### Calculated mean nearest-neighbour distance and surface energy of films that contain iodine

The values in the table were not taken from experiment but calculated with PBE in Quantum ESPRESSO: they gave the mean nearest-neighbour distance and surface energy of 8 films that contain iodine.

```
crystal,crystal structure,film,mean nearest-neighbour distance (Å),surface energy (J/m²)
K3I2Br(10-10),P-3m1,12.9 Å,3.33,0.256
CsTlICl(110),P4mm,10.6 Å,3.21,0.070
CsPbI3(010),Pnma,7.3 Å,3.22,0.141
CsI3(001),Pnma,10.5 Å,3.19,0.056
PdPtSbI(11-20),P3m1,8.5 Å,2.70,0.342
CsInI2(10-10),P-3m1,13.4 Å,3.49,0.071
Ag2IBr(100),P4/nmm,8.6 Å,2.70,-0.045
Ca2PI(11-20),R-3m,8.6 Å,2.88,0.672
```

The mean nearest-neighbour distance did not follow the surface energy in any clear way here.